We calculated the formation energy and lattice parameter a of 7 crystals of space group P4_1 that contain carbon with PBE in VASP 6.6.1. The results are collected in the table below. Only the mean atomic mass does not come from the calculations. It is computed from the formula.

```
crystal  mean atomic mass (u)  formation energy (eV/atom)  a (Å)
LaCrBC                   53.4                      -0.023  4.047
TmFeBC                   61.9                      -0.274  3.723
LaMnC2                   54.5                      -0.172  3.928
LaNiBC                   55.1                      -0.351  3.947
NdFeC2                   56.0                      -0.186  3.805
ErMnBC                   61.3                      -0.219  3.773
PrCrC2                   54.2                      -0.034  3.909
```

The lattice parameter a is largest for LaCrBC, at 4.047 Å, and smallest for TmFeBC, at 3.723 Å. In general, the lattice parameter a is smaller where the mean atomic mass is higher, although there are exceptions.

LaNiBC and PrCrC2 do not follow this tendency. LaNiBC has the higher mean atomic mass (55.1 u against 54.2 u), but its lattice parameter a is larger (3.947 Å against 3.909 Å). The 3 crystals that contain lanthanum have a mean lattice parameter a of 3.974 Å. The mean for the other crystals is 3.803 Å.